The table below lists the formation energy and electronic permittivity of 16 crystals of space group P1, all calculated with PBEsol in the unnamed code.

| crystal | formation energy (eV/atom) | electronic relative permittivity |
|---|---|---|
| AlAgSiTeSe3 | −0.42 | 8.328 |
| ZrHf2Si3N8 | −1.22 | 6.873 |
| MgGa2Te3Se | −0.51 | 8.754 |
| AlGa3In2N6 | −0.53 | 6.384 |
| Y5In3O12 | −2.84 | 4.604 |
| Al2Ga4As3P3 | −0.40 | 10.812 |
| SiGe3O8 | −1.91 | 2.315 |
| B3P2C6N | 0.15 | 7.570 |
| Ti3GeN4O2 | −1.53 | 5.504 |
| GeO2 | −1.62 | 2.436 |
| GaAg2BSeS3 | −0.37 | 8.345 |
| SiGeO4 | −2.21 | 2.247 |
| Zn3Be2CdTe6 | −0.36 | 8.525 |
| ScGaSiGeO7 | −2.50 | 3.739 |
| GeSn3Se2S6 | −0.31 | 6.422 |
| Zr2HfSi3N8 | −1.21 | 7.035 |

At the upper end of the range of formation energy lies B3P2C6N with 0.15 eV/atom, and at the lower end Y5In3O12 with −2.84 eV/atom. Crystals with a higher formation energy tend to have a higher electronic permittivity as well.

This does not hold for GeSn3Se2S6 compared with MgGa2Te3Se. With a higher formation energy, −0.31 eV/atom versus −0.51 eV/atom, GeSn3Se2S6 nonetheless has a lower electronic permittivity, 6.422 versus 8.754. B3P2C6N and Al2Ga4As3P3 provide a further exception: with 0.15 eV/atom, the formation energy of B3P2C6N is higher than the −0.40 eV/atom of Al2Ga4As3P3, while the electronic permittivity of B3P2C6N, at 7.570, is lower than that of Al2Ga4As3P3 (10.812). Averaged over the 6 entries that contain oxygen, the formation energy is −2.10 eV/atom, whereas the remaining crystals average −0.52 eV/atom.